Net spin moment per atom, density of states near the Fermi level and work function of films that contain nickel

Below are 11 films that contain nickel, each with its net spin moment per atom, density of states near the Fermi level and work function as calculated with PBE in VASP.

| crystal | crystal structure | film | net moment per atom (μB) | DOS within 0.2 eV of the Fermi level (states/eV per atom) | work function (eV) |
|---|---|---|---|---|---|
| La2NiS4(100) | I4/mmm | 11.7 Å | 0.1 | 0.57 | 5.068 |
| NiCu3Pt(001) | – | 13 Å, Ni at the surface | 0.1 | 1.00 | 4.230 |
| InNi3(111) | Cu3Au type | 6.5 Å | 0.2 | 1.20 | 4.605 |
| Ni5Pt(100) | Cmmm | 5.4 Å | 0.7 | 1.67 | 4.969 |
| CoNiPt(001) | P2/m | 6.4 Å | 1.0 | 1.27 | 4.987 |
| CoNi2(11-20) | – | 8 Å, Co at the surface | 1.0 | 1.64 | 4.345 |
| MnNiP(010) | Pnma | 5.2 Å | 1.1 | 0.69 | 4.597 |
| Fe2NiPt3(001) | P2/m | 13.2 Å | 1.3 | 1.03 | 5.115 |
| MnNi2(110) | I4/mmm | 7.5 Å | 1.6 | 1.11 | 4.425 |
| Fe4Ni(010) | Fmmm | 8.0 Å | 2.2 | 0.99 | 4.721 |
| Fe5Ni(11-20) | R-3m | 5.8 Å | 2.5 | 1.00 | 4.315 |

The density of states near the Fermi level ranges from 0.57 states/eV per atom for La2NiS4(100) up to 1.67 states/eV per atom for Ni5Pt(100). The net spin moment per atom and the density of states near the Fermi level vary here without any clear connection.